This table gives the formation energy, lattice parameter a and Fermi velocity of 11 crystals of space group F-43m as calculated with PBEsol in VASP.

```
crystal   formation energy (eV/atom)   a (Å)  mean Fermi velocity (×10⁵ m/s)
CoNiCuRu                        0.31  5.7213                            1.38
AgAu2Pt                         0.06  6.4005                            9.08
InCdPtPb                        0.05  7.0030                            9.53
AlNiRuW                         0.05  5.9580                            2.98
MnAlFeCo                       −0.26  5.6125                            0.94
AlCoCuRh                       −0.32  5.7813                            2.46
LaCdCuPd                       −0.35  6.8541                            5.55
NbAlCuPt                       −0.43  6.1876                            4.06
LiAgPtSn                       −0.44  6.3932                           10.38
Li2InPt                        −0.56  6.2899                            8.79
LuScGaAu                       −0.70  6.8306                            3.82
```

As a rule, where the Fermi velocity is higher, the lattice parameter a is larger too. LiAgPtSn and LaCdCuPd go against this tendency: LiAgPtSn has the higher Fermi velocity (10.38 ×10⁵ m/s against 5.55 ×10⁵ m/s), yet its lattice parameter a is smaller, 6.3932 Å against 6.8541 Å. The comparison of Li2InPt with LuScGaAu shows yet another exception of the same kind. With 8.79 ×10⁵ m/s, Li2InPt has the higher Fermi velocity (against 3.82 ×10⁵ m/s for LuScGaAu), and still its lattice parameter a, 6.2899 Å, is smaller than the 6.8306 Å obtained for LuScGaAu. Splitting the table into the 5 crystals that contain platinum and the rest gives mean Fermi velocity values of 8.37 ×10⁵ m/s and 2.85 ×10⁵ m/s. In the Fermi velocity column, the top value is found for LiAgPtSn and the bottom value for MnAlFeCo, 10.38 ×10⁵ m/s and 0.94 ×10⁵ m/s respectively.